Worked example: density and volume per atom of crystals of space group Pmmm

For this exercise we take 9 crystals of space group Pmmm and tabulate their density and volume per atom, values that were calculated with LDA using VASP 6.6.1. Only the mean atomic mass does not stem from the calculations, since the formula already determines it. Whether every crystal in the list can be made is not something these calculations reveal, and some of them exist only on paper.

| crystal | mean atomic mass (u) | density (g/cm³) | volume per atom (Å³) |
|---|---|---|---|
| Ta3AgPtW3 | 174.66 | 18.08 | 16.04 |
| IrRuWMo | 143.27 | 16.55 | 14.37 |
| Ta3Nb5 | 125.92 | 12.16 | 17.19 |
| TiFeNi4Pt2 | 91.08 | 12.68 | 11.93 |
| MnFe2Ni8Pd | 61.88 | 9.59 | 10.71 |
| Hf2TiTaO8 | 59.48 | 8.58 | 11.51 |
| Mn2CoNi | 56.88 | 9.55 | 9.88 |
| VMoSi2 | 50.77 | 6.41 | 13.16 |
| NbMoB4 | 38.68 | 7.31 | 8.79 |

The volume per atom is largest for Ta3Nb5, at 17.19 Å³, and smallest for NbMoB4, at 8.79 Å³. There is a general tendency for the volume per atom to be larger in crystals whose mean atomic mass is higher, even if not every pair follows it. A case that runs against it is MnFe2Ni8Pd, whose mean atomic mass of 61.88 u exceeds the 50.77 u of VMoSi2, while its volume per atom of 10.71 Å³ is smaller than the value for VMoSi2, 13.16 Å³. Averaging the volume per atom over the 3 crystals that contain tantalum gives 14.91 Å³, compared with 11.47 Å³ for the rest.